Listed below are 7 crystals of space group P-6m2 with their minimum direct gap, longitudinal speed of sound and elastic constant C11, calculated in GPAW at the PBE level.

```
crystal   minimum direct gap (eV)  longitudinal speed of sound (km/s)  C11 (GPa)
Mg2TeSe                     1.290                                4.33       87.1
Y2Se2S                      1.665                                4.34       88.5
Na3BrCl2                    3.897                                3.69       38.0
Tl3Br2Cl                    2.083                                1.99       20.0
Cs3Br2Cl                    4.337                                2.25       15.2
SiC                         2.735                               11.59      461.1
Cs3IBr2                     3.717                                2.05       12.9
```

Across the table, the elastic constant C11 mostly increases with the longitudinal speed of sound. Cs3Br2Cl and Tl3Br2Cl depart from this tendency. The longitudinal speed of sound of Cs3Br2Cl is higher (2.25 km/s against 1.99 km/s), but its elastic constant C11 is lower (15.2 GPa against 20.0 GPa).